Reading a table of band gap, shear modulus and Poisson's ratio for crystals of three elements

Each row of the table is one of 15 crystals of three elements, and the columns give the band gap, shear modulus and Poisson's ratio. These values were obtained by calculation with PBEsol in Quantum ESPRESSO.

```
crystal      structure  band gap (eV)  shear modulus (GPa)  Poisson's ratio
Hg2SeS           P-4m2           0.00                   14             0.38
AlCuGe    half-Heusler           0.00                   10             0.45
LiTlC     half-Heusler           0.00                   57             0.22
IrWGe2         Heusler           0.00                   70             0.36
CaCd2As2         P-3m1           0.24                   32             0.26
Al2CO             R-3m           0.60                  128             0.23
ZnAl2O4         spinel           3.98                  103             0.28
MgTiN2           I-42d           2.23                   59             0.32
GaIn3Sb4          Amm2           0.00                   21             0.29
Li2InPd          F-43m           0.00                   23             0.35
B3BiAs2           P3m1           0.19                   96             0.17
GaIn2P3           P3m1           0.53                   37             0.28
GaAl3N4          I-42m           3.28                  116             0.26
HfAlPd2       P6_3/mmc           0.00                   61             0.34
LiAg3Br4         Pm-3m           0.61                   12             0.38
```

As a rough rule, crystals with a higher Poisson's ratio tend to have a lower shear modulus. IrWGe2 and CaCd2As2 run against this tendency. IrWGe2 has the higher Poisson's ratio of the two (0.36 and 0.26), while its shear modulus is higher (70 GPa and 32 GPa). Start by finding the ends of the range. Al2CO has the highest shear modulus in the table, 128 GPa, and AlCuGe has the lowest shear modulus, 10 GPa.